Below are Young's modulus and bulk modulus of 8 crystals of two elements. All values were calculated in SIESTA 5.4.2 with WC.

```
crystal    structure  Young's modulus (GPa)  bulk modulus (GPa)
AlSb        wurtzite                  73.42                  55
NiO        rock salt                 156.58                 190
HgSe2           Pa-3                  30.03                  65
Pd3Ru     Cu3Au type                 257.24                 239
NbH2        fluorite                 223.08                 194
HfC      zinc blende                  66.02                 169
InP         wurtzite                  81.32                  65
In2S3           R-3c                  64.89                  78
```

Crystals with a higher bulk modulus mostly have a higher Young's modulus. HfC is an exception: its bulk modulus is higher than that of InP (169 GPa against 65 GPa), yet its Young's modulus is lower (66.02 GPa against 81.32 GPa).

In2S3 and AlSb also depart from the tendency: the bulk modulus of In2S3 is higher (78 GPa against 55 GPa), but its Young's modulus is lower (64.89 GPa against 73.42 GPa). Of all entries, Pd3Ru has the highest Young's modulus and HgSe2 the lowest Young's modulus, at 257.24 GPa and 30.03 GPa.